# Computed maximum gap near the Fermi level and maximum atomic spin moment of point defects in crystals that contain hafnium

This memo reports maximum gap near the Fermi level and maximum atomic spin moment for 8 point defects in crystals that contain hafnium. All values come from r2SCAN calculations in VASP.

```
crystal    crystal structure                                      defect  max. gap near the Fermi level (eV)  max. spin moment of an atom (μB)
HfSiN2O                 P2_1                  Ga-doped, cell of 30 atoms                                3.80                               0.5
Zr3HfO8                I-42m                  Nb-doped, cell of 48 atoms                                3.36                               0.8
ZrHf3O8                I-42m  Hf vacancy (site 2 of 2), cell of 47 atoms                                3.35                               0.7
ZrHfO4                I4_1/a                Hf vacancy, cell of 23 atoms                                3.22                               0.7
SrHfO3                  Cmcm                                     4.17% N                                2.58                               0.5
HfTiPb2O6               I4mm                  Cu-doped, cell of 40 atoms                                1.46                               0.6
HfTi3O8                 Immm                   V-doped, cell of 36 atoms                                0.91                               1.0
Hf3N4                  I-43d                                    4.17% Pd                                0.81                               0.0
```

These results do not tie the maximum atomic spin moment to the maximum gap near the Fermi level in any consistent way.